Using VASP 6.6.1, the gap between filled and empty levels and maximum atomic spin moment of the 10 selenium-doped crystals collected in this table were computed with PBE+D3(BJ).

```
crystal    crystal structure                      defect  gap between filled and empty levels (eV)  max. spin moment of an atom (μB)
HfTiCl8                   P2  Se-doped, cell of 30 atoms                                       0.8                             0.499
HfCl4                   P2/c  Se-doped, cell of 30 atoms                                       0.8                             0.492
ZrHfBr8                   P2  Se-doped, cell of 40 atoms                                       0.4                             0.483
CaMgCl4                 C2/m  Se-doped, cell of 36 atoms                                       0.6                             0.473
GaSBr                   Pmmn  Se-doped, cell of 24 atoms                                       0.1                             0.441
MgI2               CdI2 type  Se-doped, cell of 27 atoms                                       0.4                             0.406
SbOF                    Pnma  Se-doped, cell of 24 atoms                                       0.3                             0.383
Ir2Br3Cl3                 Pm  Se-doped, cell of 32 atoms                                       0.5                             0.340
CdI2                  P6_3mc  Se-doped, cell of 24 atoms                                       0.0                             0.264
TiPI                    P3m1  Se-doped, cell of 27 atoms                                       0.0                             0.132
```

There is a general tendency for the maximum atomic spin moment to be larger where the gap between filled and empty levels is larger. This does not hold for Se-doped Ir2Br3Cl3 compared with Se-doped GaSBr. With a larger gap between filled and empty levels, 0.5 eV versus 0.1 eV, Se-doped Ir2Br3Cl3 nonetheless has a smaller maximum atomic spin moment, 0.340 μB versus 0.441 μB. Splitting the table into the 4 crystals that contain chlorine and the rest gives mean values of gap between filled and empty levels of 0.7 eV and 0.2 eV, respectively.